# Films with (001) faces: work function and density of states near the Fermi level

I calculated the work function and density of states near the Fermi level of 7 films with (001) faces with PBEsol. The program used was CP2K 2026.2. The results are collected in the table. The structures used here come from an earlier relaxation with LDA.

| crystal | crystal structure | film | work function (eV) | DOS within 0.2 eV of the Fermi level (states/eV per atom) |
|---|---|---|---|---|
| NiCu(001) | – | 8 Å, Cu at the surface | 4.795 | 1.256 |
| Ni2CuAg(001) | – | 8 Å, Ag at the surface | 4.459 | 1.020 |
| AlRu(001) | P2_13 | 7.1 Å | 4.671 | 0.878 |
| TiSi(001) | Pnma | 9.9 Å | 4.258 | 0.798 |
| TiSi2(001) | Fddd | 8.4 Å | 3.894 | 0.704 |
| HfSi(001) | Pnma | 10.3 Å | 4.233 | 0.600 |
| YTiO3(001) | Pnma | 10.4 Å | 3.062 | 0.578 |

In most cases, a higher density of states near the Fermi level goes with a larger work function. One exception can be seen when Ni2CuAg(001) is compared with AlRu(001). Ni2CuAg(001) has the higher density of states near the Fermi level, 1.020 states/eV per atom against 0.878 states/eV per atom. But its work function is smaller, 4.459 eV against 4.671 eV. The 3 crystals that contain titanium have a mean work function of 3.738 eV. The other crystals have a mean work function of 4.540 eV.